Below you'll find the band gap, lattice parameter a and density of 7 crystals with the half-Heusler structure that contain selenium. Everything was calculated in Quantum ESPRESSO at the PBEsol level. Just to be clear, the mean atomic mass comes from the formula, not from the calculations.

\begin{tabular}{lrrrr}
\hline
crystal & band gap (eV) & a (Å) & mean atomic mass (u) & density (g/cm³) \\
\hline
CsKSe & 1.851 & 7.99 & 83.66 & 3.266 \\
CsNaSe & 1.548 & 7.75 & 78.29 & 3.357 \\
RbNaSe & 1.799 & 7.48 & 62.48 & 2.978 \\
KNaSe & 2.042 & 7.24 & 47.02 & 2.467 \\
ScRhSe & 0.000 & 6.00 & 75.61 & 6.961 \\
HfFeSe & 0.000 & 5.74 & 104.44 & 11.021 \\
MnCoSe & 0.000 & 5.53 & 64.28 & 7.588 \\
\hline
\end{tabular}

- In the series KNaSe 2.042 eV, RbNaSe 1.799 eV, CsNaSe 1.548 eV, one element moves down its group, and band gap decreases every time.
- Density and band gap mostly pull in opposite directions in this table.
- CsKSe and RbNaSe don't follow the trend. The density of CsKSe is 3.266 g/cm³, that of RbNaSe 2.978 g/cm³, yet CsKSe has the larger band gap: 1.851 eV against 1.799 eV.
- Averaged over the 3 crystals that contain sodium, band gap comes to 1.796 eV. For all the others it's 0.463 eV.